# Defect formation energy, outward shift of the neighbours and maximum gap near the Fermi level across point defects in crystals that contain silicon, computed values

For 9 point defects in crystals that contain silicon we computed the defect formation energy, outward shift of the neighbours and maximum gap near the Fermi level with PBEsol in GPAW, and the results are collected in the table.

```
crystal,crystal structure,defect,defect formation energy (eV),mean outward shift of neighbours (Å),max. gap near the Fermi level (eV)
SiGe5,P3m1,"Si-on-Ge antisite (site 2 of 5), cell of 24 atoms",-0.11,-0.036,0.297
Si5GeC6,P3m1,"Ge-on-Si antisite (site 4 of 5), cell of 48 atoms",1.27,0.063,1.577
Si5Ge3,Cm,"Ge-on-Si antisite (site 1 of 5), cell of 32 atoms",-0.02,0.040,0.444
Na2Si2Se5,Cmcm,"Si vacancy (site 1 of 2), cell of 35 atoms",2.93,-0.067,1.145
SiO2,C222_1,"O vacancy (site 2 of 3), cell of 35 atoms",0.60,-0.484,5.364
Si2GeN4,P2_1/m,"Ge-on-Si antisite (site 1 of 2), cell of 28 atoms",2.51,0.077,3.475
SiGe5N8,Pm,"Si-on-Ge antisite (site 2 of 5), cell of 28 atoms",-2.39,-0.084,2.401
SiC,P6_3mc,"Si-on-C antisite (site 2 of 2), cell of 32 atoms",4.22,0.219,0.412
Ge2SiN4,Imma,"Ge vacancy (4-fold site), cell of 27 atoms",7.77,0.253,1.797
```

If you compare two crystals from the table, the one with the larger outward shift of the neighbours usually also has the higher defect formation energy. The tendency does not hold for the Si-on-Ge antisite in SiGe5 and the O vacancy in SiO2. The outward shift of the neighbours of the Si-on-Ge antisite in SiGe5 is larger, −0.036 Å compared with −0.484 Å, but its defect formation energy, −0.11 eV, is lower than that of the O vacancy in SiO2, 0.60 eV. Sorted from the largest outward shift of the neighbours to the smallest outward shift of the neighbours, the list starts with the Ge vacancy in Ge2SiN4 at 0.253 Å and ends with the O vacancy in SiO2 at −0.484 Å. All defects here carry no charge. Their energies are given for atoms exchanged with the pure elements.